### Crystals of space group R-3m: minimum direct gaps

Using VASP, the minimum direct gaps were calculated at the HSE06 level for 14 crystals of space group R-3m, and the values are summarised in the following table. The geometries were taken from earlier relaxations performed with PBEsol. Mean atomic masses were computed from the chemical formulae and do not depend on the calculations.

| crystal | minimum direct gap (eV) | mean atomic mass (u) |
|---|---|---|
| Cu2O | 2.7 | 48 |
| Mg3ZnGe2O8 | 4.2 | 29 |
| Mg3ZnSi2O8 | 5.6 | 23 |
| Cu2Se | 1.8 | 69 |
| KScO2 | 5.9 | 29 |
| Cu2S | 2.0 | 53 |
| NaScS2 | 3.7 | 33 |
| GaAgO2 | 3.5 | 52 |
| Ge5SnN8 | 2.6 | 42 |
| ZnPbS2 | 1.6 | 84 |
| Cs2LiGaCl6 | 4.6 | 56 |
| YCuO2 | 4.3 | 46 |
| GaInN2 | 1.9 | 53 |
| LiCu3O2 | 2.7 | 38 |

Of the crystals considered, KScO2 has the largest minimum direct gap, at 5.9 eV, whereas ZnPbS2, at 1.6 eV, has the smallest. A higher mean atomic mass is, on the whole, accompanied by a smaller minimum direct gap.

The comparison of Cs2LiGaCl6 with Ge5SnN8 runs counter to this trend. Although Cs2LiGaCl6 has the higher mean atomic mass of the two (56 u against 42 u), its minimum direct gap is larger (4.6 eV against 2.6 eV). Of the crystals in the table, 7 contain oxygen. Their mean minimum direct gap is 4.1 eV, whereas the remaining crystals average 2.6 eV. In the series Cu2O 2.7 eV, Cu2S 2.0 eV, Cu2Se 1.8 eV, in which a single element is replaced by the next one down its group, the minimum direct gap decreases at each step.